**Computed net spin moment per atom, density of states near the Fermi level and Fermi velocity for crystals of space group R-3m**

What follows are the calculated net spin moment per atom, density of states near the Fermi level and Fermi velocity of 8 crystals of space group R-3m. The method was WC, and the program was SIESTA. The mean atomic mass comes from the formula alone, not from the calculations.

```
crystal	net moment per atom (μB)	DOS within 0.2 eV of the Fermi level (states/eV per atom)	mean atomic mass (u)	mean Fermi velocity (×10⁵ m/s)
NiCuO2	0.243	0.527	38.56	2.176
AlCo	0.326	0.930	42.96	3.306
ZrCuN2	0.000	0.889	45.70	2.909
NiAgO2	0.211	0.561	49.64	2.440
FeNi	1.599	0.843	57.27	3.618
CoNi	1.157	1.079	58.81	3.483
NiAuO2	0.217	0.521	71.92	2.804
NiRh	0.557	1.665	80.80	3.237
```

Look down the table, and a pattern appears. A larger net spin moment per atom generally goes with a higher Fermi velocity. The tendency does not hold for NiCuO2 and ZrCuN2. Of the two, NiCuO2 has the larger net spin moment per atom, at 0.243 μB compared with 0.000 μB. But its Fermi velocity of 2.176 ×10⁵ m/s is lower than the 2.909 ×10⁵ m/s of ZrCuN2.